# Calculated net spin moment per atom and mean nearest-neighbour distance of crystals of space group F-43m

Here are 6 crystals of space group F-43m with their net spin moment per atom and mean nearest-neighbour distance, all calculated with PBE in VASP 6.6.1.

```
crystal     net moment per atom (μB)  mean nearest-neighbour distance (Å)
ZrMnAlCo                       0.243                                 2.63
SrNbCrGeO6                     0.300                                 2.13
CoNi2Sn                        0.306                                 2.57
LiCr4AlS8                      0.857                                 2.34
CaNdTaZnO6                     0.301                                 2.15
TiTaNi4                        0.103                                 2.52
```

The mean nearest-neighbour distance ranges from 2.13 Å for SrNbCrGeO6 up to 2.63 Å for ZrMnAlCo. Here the net spin moment per atom and the mean nearest-neighbour distance seem unrelated, at least in any way the table makes clear.